Computed elastic constant C33, bulk modulus and elastic constant C13 in crystals of three elements

Calculations with SCAN, performed in VASP, provide the elastic constant C33, bulk modulus and elastic constant C13 of the 6 crystals of three elements gathered in the following table.

| crystal | structure | C33 (GPa) | bulk modulus (GPa) | C13 (GPa) |
|---|---|---|---|---|
| YAlO3 | R32 | 235.4 | 190.01 | 128.32 |
| YAlN2 | P4/mmm | 354.7 | 183.71 | 104.87 |
| Al2SbAs | P-4m2 | 100.0 | 64.64 | 47.42 |
| Al4Sb3As | I-42m | 92.5 | 60.54 | 44.43 |
| Al3SbAs2 | P3m1 | 138.4 | 67.60 | 34.21 |
| Ba3SeS2 | P-6m2 | 84.8 | 43.13 | 26.78 |

A higher bulk modulus generally goes along with a higher elastic constant C33 in this set. Among the departures from this tendency is YAlO3. Its bulk modulus of 190.01 GPa exceeds the 183.71 GPa of YAlN2, whereas its elastic constant C33 (235.4 GPa) is lower than the 354.7 GPa found for YAlN2.